Computed density and mean nearest-neighbour distance across crystals that contain lead

Calculations with PBEsol in VASP 6.6.1 give the density and mean nearest-neighbour distance of 6 crystals that contain lead, collected in the table below.

| crystal | structure | density (g/cm³) | mean nearest-neighbour distance (Å) |
|---|---|---|---|
| Fe2PbO4 | Ama2 | 5.891 | 1.94 |
| Pb3TeSeS | Imm2 | 8.183 | 3.00 |
| Sr3Cu2PbO6 | C2 | 6.669 | 2.12 |
| CuSn2Pb2 | Ccc2 | 9.509 | 2.79 |
| CaZrSnPbO6 | F-43m | 6.740 | 2.20 |
| Pb10Te5SeS4 | Cmmm | 8.066 | 2.99 |

Pb3TeSeS tops the list for mean nearest-neighbour distance with 3.00 Å, while Fe2PbO4 comes last with 1.94 Å. Where the mean nearest-neighbour distance is larger, the density is mostly higher too. The tendency has exceptions, among them Pb3TeSeS and CuSn2Pb2. Although the mean nearest-neighbour distance of Pb3TeSeS is larger, at 3.00 Å against 2.79 Å, its density is lower: 8.183 g/cm³ against 9.509 g/cm³.